### Calculated band gap, formation energy and mean nearest-neighbour distance of crystals that contain iodine

This page gathers band gap, formation energy and mean nearest-neighbour distance for 6 crystals that contain iodine. None of these numbers are measured. They come from PBE+D3(BJ) calculations run in the unnamed plane-wave code. Band gaps calculated with PBE+D3(BJ) are usually smaller than measured ones.

```json
[
  {"crystal": "SbI3F8", "structure": "P-1", "band gap (eV)": 1.6, "formation energy (eV/atom)": -1.68, "mean nearest-neighbour distance (Å)": 2.0112},
  {"crystal": "AgBiPI", "structure": "R3m", "band gap (eV)": 0.0, "formation energy (eV/atom)": -0.13, "mean nearest-neighbour distance (Å)": 2.8145},
  {"crystal": "AgBiAsI", "structure": "R3m", "band gap (eV)": 0.0, "formation energy (eV/atom)": -0.17, "mean nearest-neighbour distance (Å)": 2.8792},
  {"crystal": "AgBiSbI", "structure": "R3m", "band gap (eV)": 0.0, "formation energy (eV/atom)": -0.17, "mean nearest-neighbour distance (Å)": 2.9740},
  {"crystal": "CdPbI4", "structure": "R-3m", "band gap (eV)": 1.9, "formation energy (eV/atom)": -0.89, "mean nearest-neighbour distance (Å)": 3.1215},
  {"crystal": "PbI2", "structure": "P6_3mc", "band gap (eV)": 2.2, "formation energy (eV/atom)": -0.94, "mean nearest-neighbour distance (Å)": 3.2396}
]
```

The 3 crystals that contain bismuth have a mean band gap of 0.0 eV. For the others the mean is 1.9 eV. If you compare pairs of crystals, the one with the higher formation energy mostly has the smaller band gap. Compare CdPbI4 with SbI3F8: CdPbI4 has a higher formation energy (−0.89 eV/atom versus −1.68 eV/atom), and still its band gap of 1.9 eV is larger than the 1.6 eV of SbI3F8.